## Results for point defects in crystals that contain sulfur: change in volume per atom, substitution energy and distance to the site's neighbours

Calculated values of change in volume per atom, substitution energy and distance to the site's neighbours follow for 13 point defects in crystals that contain sulfur. Method: PBEsol. Program: unnamed code.

```
crystal      crystal structure                      defect  change in volume (%)  substitution energy (eV)  mean distance to neighbours (Å)
ScTlS2                P6_3/mmc  Hg-doped, cell of 32 atoms                  -0.6                       1.2                            3.112
Ce2ZrS6                  P-3m1  La-doped, cell of 36 atoms                   0.7                       0.0                            2.906
MgCd5S6                   P3m1  Te-doped, cell of 36 atoms                   1.8                       0.8                            2.755
NbS                  NiAs type  Te-doped, cell of 36 atoms                   2.4                       2.7                            2.732
Ag2HgGeTe3S                 Cm  Br-doped, cell of 32 atoms                   2.8                       0.1                            2.702
MgS                     P6_3mc  Ag-doped, cell of 32 atoms                   0.0                       3.8                            2.489
TiS                    WC type  Cl-doped, cell of 54 atoms                   0.1                       1.4                            2.483
GaInS2                  Pmn2_1   P-doped, cell of 32 atoms                  -1.8                       1.9                            2.428
OsS2                      Pa-3  Cl-doped, cell of 48 atoms                   0.4                       1.3                            2.418
In2S3                     R-3c  Re-doped, cell of 30 atoms                  -1.7                       1.4                            2.383
FeCu2SnS4                 Fmm2  Al-doped, cell of 32 atoms                  -1.7                      -1.6                            2.285
Cu2ZnSnS4                I-42m  Rh-doped, cell of 32 atoms                  -0.1                       1.8                            2.255
CuSbS2                    Pnma  Ga-doped, cell of 32 atoms                   0.1                      -0.4                            2.213
```

Knowing the change in volume per atom of a crystal in this table says little about its substitution energy.

Each defect is neutral, and its energy assumes that atoms come from or go to the pure elements.